## Calculated maximum shift of a host atom and outward shift of the neighbours of point defects in crystals that contain aluminium

We calculated the maximum shift of a host atom and outward shift of the neighbours of 10 point defects in crystals that contain aluminium with GFN1-xTB, using tblite, and collected the results in this table.

```
crystal     crystal structure                                                                                               defect  max. shift of a host atom (Å)  mean outward shift of neighbours (Å)
Al4InAs3P2                R3m                                           As-on-P antisite (next to 3 Al and 1 In), cell of 30 atoms                          0.054                                 0.045
GaAlP2                    R3m          Ga-on-Al antisite (site 1 of 2), −2.4% biaxial strain in the (0001) plane, cell of 32 atoms                          0.063                                 0.057
GaAl3As4                 Amm2                                                                  Al-on-Ga antisite, cell of 64 atoms                          0.071                                -0.069
Al2GaAs3                 C2/m                                                                  As-on-Al antisite, cell of 30 atoms                          0.114                                 0.087
Al3As2P                  P3m1  P-on-Al antisite (next to 1 As and 3 P), +1.2% biaxial strain in the (0001) plane, cell of 24 atoms                          0.298                                -0.010
Ga3AlAs4                 Amm2                                                    As-on-Ga antisite (site 2 of 2), cell of 32 atoms                          0.377                                 0.139
Al2AsP                  P-4m2                                                                  As-on-Al antisite, cell of 32 atoms                          0.424                                 0.132
Al5As4P                   I-4                                           As-on-Al antisite (next to 3 As and 1 P), cell of 30 atoms                          0.471                                 0.112
AlAs                 wurtzite                                                                  As-on-Al antisite, cell of 36 atoms                          0.527                                 0.210
AlP                      Pa-3                                                                         Al vacancy, cell of 31 atoms                          0.591                                 0.170
```

The outward shift of the neighbours and the maximum shift of a host atom mostly move together, so a larger outward shift of the neighbours usually means a larger maximum shift of a host atom. The As-on-P antisite in Al4InAs3P2 doesn't follow this tendency: its outward shift of the neighbours is larger than that of the Al-on-Ga antisite in GaAl3As4 (0.045 Å against -0.069 Å), yet its maximum shift of a host atom is smaller (0.054 Å against 0.071 Å). The mean maximum shift of a host atom is 0.156 Å across the 4 crystals that contain gallium, compared with 0.394 Å across the others. The Al vacancy in AlP comes out on top for maximum shift of a host atom with 0.591 Å, while the As-on-P antisite in Al4InAs3P2 sits at the bottom with 0.054 Å.